The table below holds the Young's modulus, density of states near the Fermi level and transverse speed of sound of 6 crystals that contain vanadium. All values were calculated with LDA in CP2K.

```
crystal           Young's modulus (GPa)  DOS within 0.2 eV of the Fermi level (states/eV per atom)  transverse speed of sound (km/s)
VCo2Si2 (I4/mmm)                 223.92                                                       0.69                             3.641
VSi2 (P6_422)                    384.29                                                       0.57                             5.816
VSi2 (P6_222)                    384.38                                                       0.57                             5.816
VB (rock salt)                   407.41                                                       0.26                             5.460
TiVCN (P4/mmm)                   547.29                                                       0.51                             6.196
VC (rock salt)                   593.15                                                       0.53                             6.314
```

The transverse speed of sound ranges from 3.641 km/s for VCo2Si2 to 6.314 km/s for VC. A higher Young's modulus mostly goes with a higher transverse speed of sound.

An exception is VB: its Young's modulus is higher than that of VSi2 (P6_422) (407.41 GPa against 384.29 GPa), yet its transverse speed of sound is lower (5.460 km/s against 5.816 km/s). A mean transverse speed of sound of 5.091 km/s holds for the 3 crystals that contain silicon, and one of 5.990 km/s for the others.